### Point defects in crystals that contain lithium compared by maximum atomic spin moment and gap between filled and empty levels

We calculate the maximum atomic spin moment and gap between filled and empty levels of 10 point defects in crystals that contain lithium with PBEsol in Quantum ESPRESSO and collect the values in the table below.

| crystal | crystal structure | defect | max. spin moment of an atom (μB) | gap between filled and empty levels (eV) |
|---|---|---|---|---|
| Li3N | P6/mmm | Ni-doped, cell of 32 atoms | 0.73 | 0.000 |
| LiSiNO | Pca2_1 | Mn-doped, cell of 32 atoms | 3.35 | 0.875 |
| LiMnO2 | Pmmn | Co-doped, cell of 32 atoms | 2.92 | 0.000 |
| Li2ZrF6 | P-31m | Cu interstitial, cell of 28 atoms | 0.09 | 0.160 |
| NaLiMn2O4 | Pmm2 | 25% Ni | 3.08 | 0.045 |
| Li3Al2GaO6 | C2/m | Cd-doped, cell of 36 atoms | 0.13 | 0.000 |
| LiIO3 | P6_3 | I vacancy, cell of 29 atoms | 0.09 | 0.000 |
| Li3PO4 | P-43n | Pb-doped, cell of 32 atoms | 0.16 | 0.922 |
| Li4CdP2 | R-3m | P-on-Cd antisite, cell of 28 atoms | 0.12 | 0.000 |
| LiAl10CuO16 | P2/m | F interstitial, cell of 29 atoms | 0.62 | 0.117 |

The gap between filled and empty levels and the maximum atomic spin moment show no clear relation in this table.